Listed below are 7 point defects in crystals that contain molybdenum together with their maximum shift of a host atom, maximum atomic spin moment and outward shift of the neighbours, as calculated in VASP at the rev-vdW-DF2 level.

```
crystal    crystal structure                                                                  defect  max. shift of a host atom (Å)  max. spin moment of an atom (μB)  mean outward shift of neighbours (Å)
MoSnS4                 P-6m2  Mo vacancy, +2.4% biaxial strain in the (0001) plane, cell of 23 atoms                          0.171                              0.24                                 0.152
TiMoTe2S2              P-6m2                                             S vacancy, cell of 23 atoms                          1.408                              0.00                                 0.296
MoSeS                  P-6m2                                     Mo-on-Se antisite, cell of 24 atoms                          0.071                              1.48                                -0.065
WMo3Te8                P-6m2                              Te vacancy (site 3 of 4), cell of 35 atoms                          1.757                              0.58                                 0.482
W3MoSe8                 Pmm2                       Mo-on-Se antisite (site 1 of 4), cell of 24 atoms                          0.098                              1.45                                -0.093
WMoTe2Se2               P3m1                      Mo-on-Te antisite (next to 3 Mo), cell of 24 atoms                          0.108                              1.24                                -0.093
Mo2TeSeS2               P3m1                       Mo-on-Se antisite (site 2 of 2), cell of 36 atoms                          0.119                              1.54                                -0.117
```

There is a tendency, rather than a strict rule, for a larger maximum atomic spin moment to accompany a smaller outward shift of the neighbours. The trend does not hold for the Mo-on-Se antisite in MoSeS and the Mo-on-Te antisite in WMoTe2Se2. Although the maximum atomic spin moment of the Mo-on-Se antisite in MoSeS is larger (1.48 μB against 1.24 μB), its outward shift of the neighbours of -0.065 Å is larger than the -0.093 Å of the Mo-on-Te antisite in WMoTe2Se2.